# Surface energy and mean nearest-neighbour distance, films with (100) faces

12 films with (100) faces. Columns: surface energy and mean nearest-neighbour distance. Values calculated with PET-OMat-S, run in UPET.

| crystal | crystal structure | film | surface energy (J/m²) | mean nearest-neighbour distance (Å) |
|---|---|---|---|---|
| Ti2N(100) | rutile | 19.8 Å | 2.554 | 2.07 |
| YSc3In2N6(100) | C2/m | 4.9 Å | 2.072 | 2.19 |
| ZrSeO(100) | P4/nmm | 7.3 Å | 0.822 | 2.35 |
| CoPdGe(100) | P4/nmm | 8.9 Å | 1.471 | 2.40 |
| NbPSe(100) | Immm | 5.1 Å | 1.032 | 2.44 |
| ZrCuSiAs(100) | P4/nmm | 5.5 Å | 1.603 | 2.53 |
| WSiGe(100) | Cmcm | 9.2 Å | 1.703 | 2.57 |
| AlCu3(100) | Pmmn | 6.4 Å | 1.359 | 2.58 |
| PbSnS2(100) | C2/m | 8.2 Å | 0.168 | 2.68 |
| Au3Pd2(100) | C2/m | 4.0 Å | 1.143 | 2.77 |
| MgZn(100) | Pmmn | 4.7 Å | 0.709 | 2.78 |
| Sn(100) | I4_1/amd | 11.9 Å | 0.367 | 3.02 |

In most rows a higher surface energy goes with a smaller mean nearest-neighbour distance. WSiGe(100) and ZrSeO(100) go against the trend. Surface energy: 1.703 J/m² and 0.822 J/m². Mean nearest-neighbour distance: 2.57 Å and 2.35 Å, so the mean nearest-neighbour distance of WSiGe(100) is larger.